### Films with (11-20) faces that contain arsenic: band gap and ionisation energy

Calculations with revPBE, run in GPAW 26.7.0, provide the band gap and ionisation energy of the 7 films with (11-20) faces that contain arsenic in the table below. Before these calculations, the crystal structures were relaxed with PBE.

```
crystal	crystal structure	film	band gap (eV)	ionisation energy (eV)
AlInAsP(11-20)	R3m	8.2 Å	1.41	5.24
AlIn2As3(11-20)	P3m1	8.5 Å	1.13	5.00
In2SbAs(11-20)	R3m	9.1 Å	0.72	4.65
GaInAsP(11-20)	R3m	8.3 Å	1.28	5.07
GaInAsN(11-20)	P3m1	3.7 Å	1.51	4.91
GaInSbAs(11-20)	R3m	8.8 Å	0.78	4.67
AlGaAsN(11-20)	R3m	7.1 Å	0.84	4.67
```

The band gap ranges from 0.72 eV for In2SbAs(11-20) to 1.51 eV for GaInAsN(11-20). As a rule, the ionisation energy is higher where the band gap is larger. The tendency does not hold for GaInAsN(11-20) and GaInAsP(11-20). Although GaInAsN(11-20) has a larger band gap (1.51 eV against 1.28 eV), its ionisation energy is lower than that of GaInAsP(11-20) (4.91 eV against 5.07 eV).